# Formation energy and density of states near the Fermi level computed for crystals that contain aluminium

Listed below are formation energy and density of states near the Fermi level for 10 crystals that contain aluminium. None of the values is measured, since all come from PBEsol calculations in the unnamed plane-wave code.

```
crystal    structure  formation energy (eV/atom)  DOS within 0.2 eV of the Fermi level (states/eV per atom)
BaMn2Al2      I4/mmm                      0.2617                                                      1.317
HfAlC2         P-6m2                      0.0205                                                      0.613
GaAlAs2       P4/mmm                     -0.1406                                                      0.496
Al3Pt       P6_3/mmc                     -0.4929                                                      0.467
TaAlCo2      Heusler                     -0.4763                                                      0.435
AlNiCuIr        Pmmm                     -0.3783                                                      0.434
TaAl3Ag2        P4mm                     -0.0338                                                      0.428
AlMo2B2         Cmmm                     -0.5005                                                      0.389
Al2Cu3Pt3       R-3m                     -0.4996                                                      0.301
La2AlRuO6     P4/mmm                     -2.7314                                                      0.279
```

Where the density of states near the Fermi level is higher, the formation energy is usually higher as well. Al3Pt runs against this tendency when compared with TaAl3Ag2. Its density of states near the Fermi level is higher, with 0.467 states/eV per atom as opposed to 0.428 states/eV per atom. Its formation energy, however, is lower, with -0.4929 eV/atom as opposed to -0.0338 eV/atom.